Defect formation energy and maximum shift of a host atom of nitrogen interstitials

Each of the 6 nitrogen interstitials in the table was calculated with PET-MAD-S 1.6 using UPET, and the columns give their defect formation energy and maximum shift of a host atom.

| crystal | crystal structure | defect | defect formation energy (eV) | max. shift of a host atom (Å) |
|---|---|---|---|---|
| Zr | hcp | N interstitial, cell of 37 atoms | -4.153 | 0.03 |
| Ti3TaSi4 | Pmmm | N interstitial, cell of 33 atoms | 0.341 | 0.36 |
| PtRu | WC type | N interstitial, cell of 37 atoms | 1.036 | 0.33 |
| Be | hcp | N interstitial, cell of 37 atoms | 1.268 | 0.27 |
| CoSi2 | fluorite | N interstitial, cell of 49 atoms | 2.088 | 1.41 |
| NaAg2 | cubic Laves | N interstitial, cell of 25 atoms | 2.459 | 0.40 |

Of the crystals listed, the N interstitial in NaAg2 has the highest defect formation energy, 2.459 eV, and the N interstitial in Zr the lowest, -4.153 eV. If the crystals are compared in pairs, the one with the larger maximum shift of a host atom mostly has the higher defect formation energy too. The N interstitial in Ti3TaSi4 and the N interstitial in Be show that the rule can fail. The maximum shift of a host atom is larger for the N interstitial in Ti3TaSi4 (0.36 Å) than for the N interstitial in Be (0.27 Å), whereas the defect formation energy is lower for the N interstitial in Ti3TaSi4 (0.341 eV) than for the N interstitial in Be (1.268 eV).

The defects considered here are neutral, and their energies refer to atoms exchanged with the pure elements.